## Crystals of space group R3m that contain phosphorus compared by density, elastic constant C33 and elastic constant C44

The following table gives calculated values of density, elastic constant C33 and elastic constant C44 for 17 crystals of space group R3m that contain phosphorus. All values were obtained with PET-OMAD-S in UPET.

```
crystal    density (g/cm³)  C33 (GPa)  C44 (GPa)
B5As2P2N               4.1      406.5     105.36
B5Sb2P3                4.6      303.9      82.99
AlBPN                  3.0      386.2      69.84
GaBP2                  3.8      254.4      58.93
Ga5AsP4                4.4      152.0      38.59
Ga5As2P2N              5.0      167.7      37.35
CaSnPN                 4.9      148.7      36.60
ZnAlPS                 3.3      151.2      35.74
Al5As2P2N              3.1      174.6      34.09
Al4As3P                3.4      137.2      32.86
AlIn4P5                4.4      128.4      28.59
AlGaSbP                4.3      120.1      28.54
Ga4Sb2AsP              5.3      113.8      27.36
In5As2P2N              5.4      127.0      23.93
In5As2PN2              5.9      142.7      21.91
CdGeSbP                5.3       91.0      19.11
ScGaAsP                3.8      122.4       1.47
```

Within this set, the highest elastic constant C44 belongs to B5As2P2N (105.36 GPa), while the lowest elastic constant C44 is found for ScGaAsP (1.47 GPa). The table shows a broad tendency for the elastic constant C44 to follow the elastic constant C33: where the elastic constant C33 is higher, the elastic constant C44 is usually higher too. In5As2PN2 departs from this tendency. Its elastic constant C33 is higher than that of AlGaSbP (142.7 GPa against 120.1 GPa), yet its elastic constant C44 is lower (21.91 GPa against 28.54 GPa). The series B5As2P2N 105.36 GPa, Al5As2P2N 34.09 GPa, Ga5As2P2N 37.35 GPa, In5As2P2N 23.93 GPa, in which one element descends its group, shows an elastic constant C44 that changes direction along the way. Of the crystals in the table, 4 contain boron. Their mean elastic constant C44 is 79.28 GPa, while that of the remaining crystals is 28.16 GPa.